## Crystals of space group Fmm2 that contain nickel and their calculated lattice parameter b and lattice parameter c

Using VASP with r2SCAN, we computed the lattice parameter b and lattice parameter c of 8 crystals of space group Fmm2 that contain nickel, and the table reports the results.

```
crystal      b (Å)  c (Å)
Fe3Ni4Ir2    10.84  10.93
NiAg10PdSn4  11.65  10.50
Ni3IrRu4      8.31   9.21
Ti2AlNiCu12  10.25   8.91
TaNbV2Ni12   10.02   8.85
CoNi12PdPt2  10.12   8.77
Al3NiCu2      8.22   8.41
Al3Ni2Pt      8.28   8.17
```

Crystals with a larger lattice parameter c tend to have a larger lattice parameter b as well, although the trend is not strict. Compared with CoNi12PdPt2, Ni3IrRu4 has a larger lattice parameter c (9.21 Å versus 8.77 Å) but a lattice parameter b that is smaller (8.31 Å versus 10.12 Å), contrary to the general tendency.